We calculated the density of states near the Fermi level and lattice parameter a for 10 crystals of space group P3m1 that contain selenium, using optB88-vdW in SIESTA, and collected the results in the table that follows. Unlike the other columns, the mean atomic mass follows from the formula alone.

| crystal | DOS within 0.2 eV of the Fermi level (states/eV per atom) | mean atomic mass (u) | a (Å) |
|---|---|---|---|
| TaCrSe2S2 | 0.552 | 76 | 3.307 |
| Pt2Te2SeS | 0.306 | 126 | 3.907 |
| Hf3Te2Se4 | 0.130 | 123 | 3.849 |
| Zr3Te2Se4 | 0.164 | 94 | 3.870 |
| NbCrSe2S2 | 0.599 | 61 | 3.308 |
| W3Te2Se4 | 0.385 | 125 | 3.455 |
| Hf2Te2SeS | 0.144 | 121 | 3.832 |
| PtTeSe | 0.346 | 134 | 3.958 |
| NbMoTeSe3 | 0.584 | 92 | 3.477 |
| VCrSe2S2 | 0.262 | 54 | 3.225 |

PtTeSe comes out with the largest lattice parameter a in the table, 3.958 Å, while VCrSe2S2 has the smallest, 3.225 Å. Looking across the table, a larger lattice parameter a tends to come with a higher mean atomic mass. Compare Zr3Te2Se4 with W3Te2Se4. The lattice parameter a is larger for Zr3Te2Se4 (3.870 Å against 3.455 Å), but the mean atomic mass of Zr3Te2Se4 is lower (94 u against 125 u). Take VCrSe2S2 3.225 Å, NbCrSe2S2 3.308 Å, TaCrSe2S2 3.307 Å: only one element changes, down its group, but the lattice parameter a neither climbs nor drops all the way through.